### Crystals of space group P4/mmm that contain tellurium: calculated density, volume per atom and band gap

Calculations with LDA in Quantum ESPRESSO provide the density, volume per atom and band gap of the 12 crystals of space group P4/mmm that contain tellurium compiled below. Mean atomic masses were determined from the formulas and are not computed results.

```
crystal    density (g/cm³)  volume per atom (Å³)  band gap (eV)  mean atomic mass (u)
Li5GaTeN2              3.3                14.723            0.5                 28.89
Li5InTeN2              3.6                15.590            0.5                 33.90
Mg2TeSe                4.7                22.435            0.6                 63.80
Ba2TeS                 5.0                36.169            1.4                108.58
Ba2TeSe                5.3                37.570            1.4                120.31
SrZrTeO2               5.6                20.229            1.5                 67.69
SrSnTe2                5.8                32.774            0.3                115.38
La2PTe                 6.2                29.114            0.0                109.10
MgCdTe2                6.3                25.727            0.0                 97.98
La2TeS                 6.4                28.297            0.0                109.37
SnPbTeSe               7.6                29.205            0.0                133.12
SnPbTe2                7.7                31.238            0.0                145.28
```

The data show a tendency for the volume per atom to be larger in crystals whose mean atomic mass is higher. SnPbTeSe and Ba2TeS depart from this tendency. SnPbTeSe has the higher mean atomic mass (133.12 u against 108.58 u), yet its volume per atom (29.205 Å³) is smaller than that of Ba2TeS (36.169 Å³).

Band gaps calculated with LDA are usually smaller than measured ones.